The table lists the work function and mean nearest-neighbour distance of 11 films with (11-20) faces. All values were calculated with PBE in VASP.

```
crystal          crystal structure                    film  work function (eV)  mean nearest-neighbour distance (Å)
NiCu(11-20)                   R-3m                   6.3 Å                4.53                               2.4322
Zn3Ag(11-20)                 P-6m2                   7.2 Å                4.23                               2.6390
In4Sb2PN(11-20)                  –   8 Å, N at the surface                4.25                               2.4276
InPdSn(11-20)                 P3m1                   3.4 Å                4.15                               2.6477
IrRu(11-20)                   R-3m                   4.1 Å                4.66                               2.5387
In4CoAu(11-20)                R-3m                   4.5 Å                4.04                               2.6568
AlCo(11-20)                   R-3m                   8.1 Å                4.10                               2.4383
AlAg(11-20)                   R-3m                   5.9 Å                3.97                               2.6667
Al2NiAg(11-20)                 R3m                   4.3 Å                4.27                               2.5323
CoPt(11-20)                   R-3m                   6.8 Å                4.78                               2.5332
Mg2Al3Pb(11-20)                  –  9 Å, Pb at the surface                3.76                               2.8585
```

The largest work function in the table belonged to CoPt(11-20) (4.78 eV), the smallest to Mg2Al3Pb(11-20) (3.76 eV). A larger work function tended to go with a smaller mean nearest-neighbour distance in this table. Not every pair followed it. CoPt(11-20) had a larger work function than In4Sb2PN(11-20) (4.78 eV against 4.25 eV), but a mean nearest-neighbour distance of 2.5332 Å, which was larger than the 2.4276 Å of In4Sb2PN(11-20). Likewise, IrRu(11-20) had a larger work function than AlCo(11-20), 4.66 eV compared with 4.10 eV. Its mean nearest-neighbour distance, at 2.5387 Å, was nevertheless larger than the 2.4383 Å recorded for AlCo(11-20). The 4 crystals that contain aluminium had a mean work function of 4.02 eV, the others one of 4.38 eV.